Point defects in crystals that contain manganese: maximum atomic spin moment and density of states near the Fermi level

In this section I turn to 7 point defects in crystals that contain manganese. Their maximum atomic spin moment and density of states near the Fermi level, as listed below, come from calculations with PBE that I carried out in FLEUR. The crystal structures used here had previously been relaxed with PBEsol.

<table>
<tr><th>crystal</th><th>crystal structure</th><th>defect</th><th>max. spin moment of an atom (μB)</th><th>DOS within 0.4 eV of the Fermi level (states/eV per atom)</th></tr>
<tr><td>MnS</td><td>rock salt</td><td>25% Cr</td><td>3.87</td><td>0.629</td></tr>
<tr><td>MnPtSn</td><td>half-Heusler</td><td>25% Ir</td><td>3.61</td><td>0.649</td></tr>
<tr><td>BaMn2Sb2</td><td>I4/mmm</td><td>25% Mo</td><td>3.50</td><td>0.684</td></tr>
<tr><td>MnFePdSi</td><td>F-43m</td><td>25% Pt</td><td>3.15</td><td>0.456</td></tr>
<tr><td>MnS2</td><td>Fd-3m</td><td>25% Cr</td><td>2.72</td><td>0.443</td></tr>
<tr><td>MnB2</td><td>P6/mmm</td><td>Mo-doped, cell of 24 atoms</td><td>2.38</td><td>0.321</td></tr>
<tr><td>VMnCS</td><td>P3m1</td><td>25% N</td><td>2.22</td><td>0.685</td></tr>
</table>

I can see no clear relation between density of states near the Fermi level and maximum atomic spin moment in this table. Although the density of states near the Fermi level of BaMn2Sb2 with 25% Mo (0.684 states/eV per atom) is close to that of VMnCS with 25% N (0.685 states/eV per atom), their maximum atomic spin moments differ markedly, at 3.50 μB and 2.22 μB. No crystal in the table exceeds MnS with 25% Cr in maximum atomic spin moment (3.87 μB), and none falls below VMnCS with 25% N (2.22 μB).